**Calculated Poisson's ratio and elastic constant C44 for crystals that contain sulfur**

UPET 0.3.1 was used to calculate the Poisson's ratio and elastic constant C44 of 17 crystals that contain sulfur with PET-OMAD-S, and the results were entered in the table.

| crystal | Poisson's ratio | C44 (GPa) |
|---|---|---|
| HfS2 (Fd-3m) | 0.2302 | 36.36 |
| MgZnCd2S4 (P3m1) | 0.3567 | 16.24 |
| AgGaS2 (P3m1) | 0.4250 | 10.90 |
| Be3CdSe3S (R3m) | 0.2934 | 30.84 |
| ZnCd3Hg2Se5S (P3m1) | 0.3706 | 13.71 |
| Ni3S2 (R32) | 0.3168 | 59.22 |
| BaTaS3 (P6_3/mmc) | 0.3641 | 4.68 |
| LuBS3 (R-3c) | 0.3399 | 25.49 |
| Lu2ZnS4 (spinel) | 0.3464 | 29.18 |
| Zn6Te3Se2S (P3m1) | 0.3032 | 21.13 |
| Mg2ZrTiS6 (R3) | 0.3202 | 31.60 |
| Sn4Se3S5 (R3m) | 0.2232 | 22.37 |
| Cd6Te3Se2S (P3m1) | 0.3597 | 12.22 |
| Hg6Te3Se2S (P3m1) | 0.3740 | 10.54 |
| CdHgS2 (P6_3mc) | 0.3818 | 12.62 |
| Zn2BeS3 (P3m1) | 0.2918 | 34.79 |
| Rb2S (antifluorite) | 0.3311 | 6.25 |

Crystals with a higher elastic constant C44 tended to have a lower Poisson's ratio. The tendency did not hold for ZnCd3Hg2Se5S and Rb2S. With a higher elastic constant C44 (13.71 GPa against 6.25 GPa), ZnCd3Hg2Se5S nevertheless had the higher Poisson's ratio of the two (0.3706 against 0.3311). In the series Zn6Te3Se2S 0.3032, Cd6Te3Se2S 0.3597, Hg6Te3Se2S 0.3740, each replacement by the next element down the same group raised the Poisson's ratio. AgGaS2 showed the highest Poisson's ratio in the table (0.4250), while the lowest Poisson's ratio, 0.2232, was found for Sn4Se3S5.

These calculations gave no evidence on whether all the crystals can be made, and some are known only on paper.